## Distance to the site's neighbours, change in volume per atom and maximum gap near the Fermi level of point defects in crystals that contain indium

The distance to the site's neighbours, change in volume per atom and maximum gap near the Fermi level listed here for 7 point defects in crystals that contain indium are calculated values (PBE, SIESTA 5.4.2).

<table>
<tr><th>crystal</th><th>crystal structure</th><th>defect</th><th>mean distance to neighbours (Å)</th><th>change in volume (%)</th><th>max. gap near the Fermi level (eV)</th></tr>
<tr><td>In2O3</td><td>R-3c</td><td>12.5% Si</td><td>1.89</td><td>-4.143</td><td>0.5</td></tr>
<tr><td>InHF2</td><td>P4/mmm</td><td>Zr-doped, cell of 32 atoms</td><td>1.99</td><td>3.436</td><td>1.5</td></tr>
<tr><td>Sc4Al2InN7</td><td>R3m</td><td>4.76% O</td><td>2.28</td><td>-0.199</td><td>0.9</td></tr>
<tr><td>Sc4AlInN6</td><td>Cm</td><td>12.5% Cd</td><td>2.37</td><td>1.576</td><td>1.4</td></tr>
<tr><td>AlInP2</td><td>P3m1</td><td>16.7% Zn</td><td>2.44</td><td>-0.181</td><td>0.5</td></tr>
<tr><td>In5AsP4</td><td>I-4m2</td><td>10% Cd</td><td>2.59</td><td>-0.350</td><td>0.3</td></tr>
<tr><td>Ga2In5P7</td><td>Imm2</td><td>Sn-doped, cell of 28 atoms</td><td>2.63</td><td>1.294</td><td>0.3</td></tr>
</table>

The largest distance to the site's neighbours belongs to Sn-doped Ga2In5P7, at 2.63 Å, and the smallest distance to the site's neighbours to In2O3 with 12.5% Si, at 1.89 Å. In this table, a larger maximum gap near the Fermi level usually comes with a smaller distance to the site's neighbours.

The tendency fails for Sc4AlInN6 with 12.5% Cd compared with In2O3 with 12.5% Si. Its maximum gap near the Fermi level is larger (1.4 eV against 0.5 eV), but its distance to the site's neighbours is larger (2.37 Å against 1.89 Å). If the table is split, the 3 crystals that contain phosphorus come to a mean distance to the site's neighbours of 2.55 Å, the rest to 2.13 Å.